**Calculated ionisation energy and band gap for films that contain fluorine**

Here are 16 films that contain fluorine, each with its ionisation energy and band gap as calculated by PBEsol. The calculations were run in VASP.

```
crystal,crystal structure,film,ionisation energy (eV),band gap (eV)
HfNF(110),half-Heusler,16.3 Å,5.03,3.2
CaLiAlF6(11-20),P312,7.5 Å,8.49,6.3
KCaCO3F(11-20),–,"8 Å, O at the surface",5.77,4.0
KSbF6(001),Fm-3m,13.6 Å,9.57,5.3
Li2TiF6(001),P4_2/mnm,8.9 Å,8.37,4.7
NaPF6(001),Fm-3m,3.9 Å,9.12,7.2
Cd3Br4F2(100),I4/mmm,15.8 Å,7.06,1.8
PbF2(001),P2_12_12_1,8.0 Å,6.48,4.5
LaSeF(11-20),P6_3/mmc,4.2 Å,5.89,1.9
CsF(110),rock salt,12.8 Å,5.16,4.4
SrCaF4(11-20),R-3m,5.9 Å,6.35,5.4
PbClF(100),P4/nmm,6.1 Å,6.25,3.3
BeF2(10-11),P6_222,6.6 Å,9.38,6.7
YTeF(11-20),R-3m,4.1 Å,5.73,1.9
CsBrF6(11-20),R-3,8.0 Å,8.36,3.9
LuOF(0001),R-3m,18.6 Å,6.53,4.5
```

There is a general tendency in the table for a larger band gap to go along with a higher ionisation energy. One exception is CsF(110). Its band gap of 4.4 eV is larger than the 1.8 eV of Cd3Br4F2(100), but its ionisation energy, at 5.16 eV, is lower than that of Cd3Br4F2(100), at 7.06 eV. The ionisation energy ranges from 5.03 eV for HfNF(110) up to 9.57 eV for KSbF6(001).